Volume per atom, bulk modulus and shear modulus in crystals that contain copper

The table lists volume per atom, bulk modulus and shear modulus for 17 crystals that contain copper. All values were calculated with EAM in LAMMPS 22 Jul 2025.

```
crystal      structure  volume per atom (Å³)  bulk modulus (GPa)  shear modulus (GPa)
Co2Ni3Cu2          R3m                  11.2              154.98                 70.6
Co2NiCu           Imm2                  11.3              165.39                 67.3
Co3Cu             C2/m                  11.3              165.62                 62.0
CoNi2Cu2          R-3m                  11.3              145.78                 69.1
NiCu            P4/mmm                  11.3              145.24                 74.5
Co3NiCu4        P4/mmm                  11.4              146.73                 65.1
Co4NiCu5Pt2       Pmm2                  11.7              161.87                 55.5
Cu3Pt2          I4/mmm                  12.9              152.10                 51.6
Co2CuAg           P2/m                  13.1              141.03                 42.7
TiCu4W           F-43m                  13.2              153.96                 66.3
Cu3AgPt2          P3m1                  13.5              144.86                 45.5
CoCuAg          P2_1/m                  13.7              133.02                 38.8
AlCu2Mo          F-43m                  14.2              102.98                 20.7
Cu4Ag3Pt          Pmm2                  14.3              122.36                 35.2
CuAuPd            P2/c                  14.7              162.25                 37.3
TiCu              P3m1                  15.3              101.08                 32.5
Zr2CuPt         P4/mmm                  18.0              131.36                 38.0
```

In most cases, the shear modulus is lower when the volume per atom is larger. This is a tendency, not a law. Take Zr2CuPt and AlCu2Mo. Zr2CuPt has the larger volume per atom, 18.0 Å³ against 14.2 Å³. But its shear modulus is higher, 38.0 GPa against 20.7 GPa. Co2CuAg and TiCu4W have nearly the same volume per atom, 13.1 Å³ and 13.2 Å³. Their shear modulus differs clearly: 42.7 GPa against 66.3 GPa.